This entry lists 7 crystals of three elements together with their formation energy and minimum optical phonon frequency, which I obtained from SevenNet-l3i5+D3(BJ) calculations in SevenNet 0.13.0.

```
crystal  structure  formation energy (eV/atom)  min. optical phonon at Γ (cm⁻¹)
ScInN2      P4/mmm                       −0.94                              150
Zr3HfO8       Immm                       −3.40                               70
ZrSi4C5        R3m                       −0.13                               60
HgPb2I6       P3m1                       −0.79                               10
MgTiSe3       P4mm                       −0.77                              −48
NbAlO4       P-4m2                       −2.56                              −81
Sn3CO8         R3m                       −0.95                             −209
```

In this set the formation energy does not follow the minimum optical phonon frequency in any clear way. Mean minimum optical phonon frequency: −73 cm⁻¹ over the 3 crystals that contain oxygen, 43 cm⁻¹ over the rest. I list imaginary phonon frequencies as negative numbers in the table. Where one appears, the structure is not stable in the form given here.